Crystals of two elements, density, Fermi velocity and density of states near the Fermi level from calculation

The table lists the density, Fermi velocity and density of states near the Fermi level of 13 crystals of two elements, calculated with OFR2 in VASP. The mean atomic masses listed are formula-based values, not calculation results.

```
crystal          density (g/cm³)  mean Fermi velocity (×10⁵ m/s)  DOS within 0.2 eV of the Fermi level (states/eV per atom)  mean atomic mass (u)
CdPt (P4/mmm)             15.177                            10.2                                                       0.27                 153.7
WN (WC type)              16.113                             7.1                                                       0.51                  98.9
NbGe2 (I4/mmm)             8.206                             7.0                                                       0.31                  79.4
LaO2 (I4/mmm)              7.117                             5.3                                                       0.40                  57.0
NbS (NiAs type)            6.746                             5.3                                                       0.69                  62.5
HgS (rock salt)            9.340                             5.3                                                       0.47                 116.3
InN (WC type)              8.158                             3.8                                                       0.17                  64.4
CuPt (P4/mmm)             16.111                             3.7                                                       1.00                 129.3
V2In (I4/mmm)              7.666                             3.6                                                       0.68                  72.2
VRh (CsCl type)            9.315                             3.2                                                       1.27                  76.9
TiPd (Pmma)                8.432                             3.1                                                       1.10                  77.1
TiN (WC type)              5.291                             2.9                                                       0.52                  30.9
VCu (CsCl type)            7.612                             2.1                                                       0.88                  57.2
```

- Crystals with a higher mean atomic mass tend to have a higher density.
- Compared with WN, CdPt has a higher mean atomic mass (153.7 u against 98.9 u), while its density is lower (15.177 g/cm³ against 16.113 g/cm³).
- CdPt is the less dense of the two even though its atoms are heavier. The reason is volume: its volume per atom is 16.8 Å³, compared with 10.2 Å³ for WN, and density equals mean atomic mass divided by volume per atom.
- A further deviation occurs for NbGe2 and VRh. With mean atomic mass values of 79.4 u and 76.9 u, NbGe2 has the higher mean atomic mass, yet its density (8.206 g/cm³) is lower than that of VRh (9.315 g/cm³).
- The lower density of NbGe2, despite its heavier atoms, results from the larger volume they occupy: 16.1 Å³ per atom for NbGe2 against 13.7 Å³ for VRh. Since density is mean atomic mass divided by volume per atom, this accounts for the difference.
- The density of WN, 16.113 g/cm³, is the maximum of the set. The minimum, 5.291 g/cm³, belongs to TiN.